### Calculated volumes per atom for crystals that contain gold

Calculated values of volumes per atom follow for 9 crystals that contain gold. Method: MACE-MPA-0. Program: MACE 0.3.16. Mean atomic mass is included for reference. It is derived from the formula alone.

```
crystal             mean atomic mass (u)  volume per atom (Å³)
MnCoAuGe (F-43m)                   95.87                 14.61
Ti6AuIr (Pm-3)                     84.55                 15.84
Au5Sn (C2)                        183.93                 19.01
ZnGaAuO4 (R3m)                     56.58                 12.29
AgAuTe4 (P2/c)                    135.87                 29.62
CdAu (CsCl type)                  154.69                 19.43
AuPdPt2 (Pmm2)                    173.39                 16.24
InAu3 (Cu3Au type)                176.43                 18.95
Y2AuO4 (I4/mmm)                    62.68                 14.01
```

In most cases, a higher mean atomic mass goes with a larger volume per atom. An exception: InAu3 has a higher mean atomic mass than AgAuTe4 (176.43 u, 135.87 u), but a smaller volume per atom (18.95 Å³, 29.62 Å³). The volume per atom ranges from 12.29 Å³ for ZnGaAuO4 to 29.62 Å³ for AgAuTe4.